## Electron affinity, mean nearest-neighbour distance and minimum direct gap of films that contain strontium

This table contains calculated values of the electron affinity, mean nearest-neighbour distance and minimum direct gap for 14 films that contain strontium. The calculations were made with r2SCAN in the unnamed code.

| crystal | crystal structure | film | electron affinity (eV) | mean nearest-neighbour distance (Å) | minimum direct gap (eV) |
|---|---|---|---|---|---|
| SrBi2O6(11-20) | P-31m | 8.4 Å | 5.97 | 2.10 | 1.248 |
| Sr2ScBiO6(11-20) | R-3 | 8.7 Å | 4.62 | 2.11 | 1.514 |
| SrS3(010) | Aea2 | 16.1 Å | 3.64 | 2.31 | 1.494 |
| SrW2O6(010) | C2/m | 4.4 Å | 3.57 | 1.88 | 3.190 |
| SrAgBiSe3(010) | P2_1/m | 4.2 Å | 3.39 | 2.70 | 1.944 |
| Sr2TiSnO6(100) | I4/m | 11.3 Å | 3.30 | 2.05 | 3.254 |
| Sr2GaSbO6(100) | I4/m | 5.5 Å | 2.93 | 1.99 | 2.660 |
| SrMg2As2(10-11) | P-3m1 | 16.9 Å | 2.13 | 2.75 | 2.067 |
| Sr2HfSnO6(100) | I4/m | 5.8 Å | 2.06 | 2.08 | 3.673 |
| Sr3Al2O6(101) | I4/mmm | 7.4 Å | 1.80 | 2.02 | 3.590 |
| SrN6(010) | Fddd | 5.7 Å | 1.66 | 1.37 | 4.455 |
| BaSr2PbO4(11-20) | – | 8 Å, Pb at the surface | 1.05 | 2.31 | 3.364 |
| SrCa2F6(10-10) | P-3m1 | 13.6 Å | 0.93 | 2.30 | 6.529 |
| SrF2(110) | fluorite | 8.2 Å | 0.55 | 2.43 | 6.372 |

An electron affinity of 5.97 eV is calculated for SrBi2O6(11-20), the largest value in the table. The smallest, 0.55 eV, belongs to SrF2(110). A tendency is seen for the minimum direct gap to be smaller in crystals whose electron affinity is larger. An exception is SrW2O6(010): its electron affinity is larger than that of SrMg2As2(10-11) (3.57 eV against 2.13 eV), yet its minimum direct gap is larger (3.190 eV against 2.067 eV). Averaged over the 3 crystals that contain bismuth, the electron affinity is 4.66 eV. Over the other crystals it is 2.15 eV.